This entry collects 8 films that contain aluminium. For each one, the electron affinity, band gap and ionisation energy were calculated with rSCAN, and the runs were done in GPAW. Structures were relaxed with r2SCAN first, and the properties were then calculated on those fixed structures with a different method.

| crystal | crystal structure | film | electron affinity (eV) | band gap (eV) | ionisation energy (eV) |
|---|---|---|---|---|---|
| AlN(001) | rock salt | 8.1 Å | 1.234 | 3.798 | 5.0 |
| GaAlP2(11-20) | P3m1 | 7.7 Å | 3.886 | 2.133 | 6.0 |
| AlAs(10-10) | wurtzite | 14.0 Å | 3.819 | 1.811 | 5.6 |
| Al2PN(11-20) | P3m1 | 8.6 Å | 3.756 | 1.526 | 5.3 |
| GaAlN2(001) | – | 8 Å, Ga at the surface | 3.149 | 1.280 | 4.4 |
| AlGa3As3P(010) | Cm | 9.9 Å | 4.310 | 1.140 | 5.5 |
| ScAlN2(001) | – | 8 Å, Sc at the surface | 1.754 | 0.774 | 2.5 |
| InAlN2(001) | – | 8 Å, In at the surface | 1.589 | 0.300 | 1.9 |

At 3.798 eV, AlN(001) tops the table in band gap, while InAlN2(001) sits at the bottom with 0.300 eV. As a rough rule in this set, the higher the ionisation energy, the larger the band gap, with some pairs breaking the pattern. There are exceptions, AlAs(10-10) among them. Its ionisation energy (5.6 eV) is higher than that of AlN(001) (5.0 eV), while its band gap (1.811 eV) is smaller than that of AlN(001) (3.798 eV).